## Maximum atomic spin moment and maximum gap near the Fermi level calculated for point defects in crystals that contain oxygen

The table below gives maximum atomic spin moment and maximum gap near the Fermi level for 10 point defects in crystals that contain oxygen. All values were obtained from PBE calculations carried out in SIESTA. The crystal structures had been relaxed with PBEsol before these calculations.

| crystal | crystal structure | defect | max. spin moment of an atom (μB) | max. gap near the Fermi level (eV) |
|---|---|---|---|---|
| SiO2 | P1 | B-doped, cell of 24 atoms | 0.2 | 5.95 |
| LuTaO4 | P2/c | Ta vacancy, cell of 23 atoms | 1.1 | 2.86 |
| Mg2SiO4 | Imma | Mg vacancy (site 2 of 3), cell of 27 atoms | 0.7 | 4.73 |
| Al2GaInO6 | Cm | Al vacancy (6-fold site), cell of 29 atoms | 0.7 | 2.50 |
| YNbO4 | P2/c | Y interstitial, cell of 25 atoms | 0.3 | 2.59 |
| AlGa2InO6 | R3 | In vacancy, cell of 39 atoms | 0.5 | 2.48 |
| WMoO6 | P4mm | Mo vacancy, cell of 31 atoms | 2.1 | 0.59 |
| Ba2CaWO6 | I4/m | Ba vacancy, cell of 39 atoms | 0.1 | 2.94 |
| TiMnNi2O6 | R3 | Co-doped, cell of 40 atoms | 2.4 | 0.25 |
| LaLuSi2O7 | C2 | 16.7% Al | 0.2 | 4.74 |

The maximum gap near the Fermi level ranges from 0.25 eV for Co-doped TiMnNi2O6 to 5.95 eV for B-doped SiO2. Crystals with a larger maximum atomic spin moment tend to have a smaller maximum gap near the Fermi level, although the trend is not strict. Compared with the In vacancy in AlGa2InO6, the Ta vacancy in LuTaO4 has a larger maximum atomic spin moment (1.1 μB versus 0.5 μB) but a maximum gap near the Fermi level that is larger (2.86 eV versus 2.48 eV), contrary to the general tendency.